Crystals that contain tellurium: calculated volume per atom and density

I ran rSCAN calculations in VASP 6.6.1 for 10 crystals that contain tellurium, and the table gives the volume per atom and density that came out of them. Unlike the other columns, the mean atomic mass follows from the formula alone.

\begin{tabular}{lrrr}
\hline
crystal & volume per atom (Å³) & density (g/cm³) & mean atomic mass (u) \\
\hline
GeBi2Te2Se2 (R-3m) & 28.882 & 7.423 & 129.10 \\
Sn2TeS3 (Ima2) & 26.067 & 4.896 & 76.87 \\
MgTe2 (P6\_3/mmc) & 32.980 & 4.691 & 93.17 \\
Sn4PbTe5 (I4/mmm) & 32.910 & 6.660 & 132.00 \\
HgTe (P6\_3mc) & 35.773 & 7.617 & 164.09 \\
CdPbTe2 (P3m1) & 41.040 & 5.814 & 143.70 \\
PdTe (rock salt) & 21.633 & 8.982 & 117.01 \\
ZnCdTeSe (P3m1) & 28.791 & 5.542 & 96.09 \\
NaPTeSe (P3m1) & 31.699 & 3.412 & 65.13 \\
ZnTe (zinc blende) & 28.647 & 5.593 & 96.49 \\
\hline
\end{tabular}

A higher density usually goes with a higher mean atomic mass here. Compare PdTe with CdPbTe2. Although PdTe has the higher density, 8.982 g/cm³ against 5.814 g/cm³, its mean atomic mass of 117.01 u is lower than that of CdPbTe2, 143.70 u. CdPbTe2 is the less dense of the two although its atoms are heavier. The reason is that they take up more room, 41.040 Å³ per atom against 21.633 Å³ for PdTe. The density ranges from 3.412 g/cm³ for NaPTeSe to 8.982 g/cm³ for PdTe.

Keep in mind that some of these crystals exist only on paper, and that these calculations do not show whether all of them can be made.